### Computed change in volume per atom and distance to the site's neighbours of point defects in crystals that contain molybdenum

This table lists the change in volume per atom and distance to the site's neighbours of 11 point defects in crystals that contain molybdenum, as calculated with PBEsol in SIESTA 5.4.2.

| crystal | crystal structure | defect | change in volume (%) | mean distance to neighbours (Å) |
|---|---|---|---|---|
| W5Mo | Cmmm | 20% Ta | 1.6 | 2.77 |
| Mo2Si3Ge | Amm2 | 16.7% In | 5.7 | 2.75 |
| W4MoN5 | Amm2 | 10% S | 7.5 | 2.51 |
| W2Mo3N5 | P-6m2 | 6.67% P | 3.3 | 2.37 |
| NbCo4Mo | F-43m | 25% Fe | 1.2 | 2.33 |
| TaMoC2 | P-6m2 | 25% Nb | 0.1 | 2.26 |
| Ta3Mo3N4 | P4mm | 25% O | 0.3 | 2.21 |
| TaW2Mo2N5 | P-6m2 | 20% C | 0.3 | 2.18 |
| ZrMoN2 | P-6m2 | 25% W | 0.0 | 2.11 |
| Ba2ZnMoO6 | Fm-3m | N-doped, cell of 40 atoms | 0.2 | 1.93 |
| W3MoO12 | Pmm2 | Nb-doped, cell of 32 atoms | 1.2 | 1.93 |

The table shows a tendency for a larger distance to the site's neighbours to go along with a larger change in volume per atom. Against the tendency, TaMoC2 with 25% Nb has a larger distance to the site's neighbours than Nb-doped W3MoO12 (2.26 Å against 1.93 Å) and still a change in volume per atom that is smaller, 0.1 % against 1.2 %. Of all entries, W4MoN5 with 10% S has the largest change in volume per atom, at 7.5 %, and ZrMoN2 with 25% W the smallest, at 0.0 %. The 3 crystals that contain tantalum have a mean change in volume per atom of 0.2 %, the others one of 2.6 %.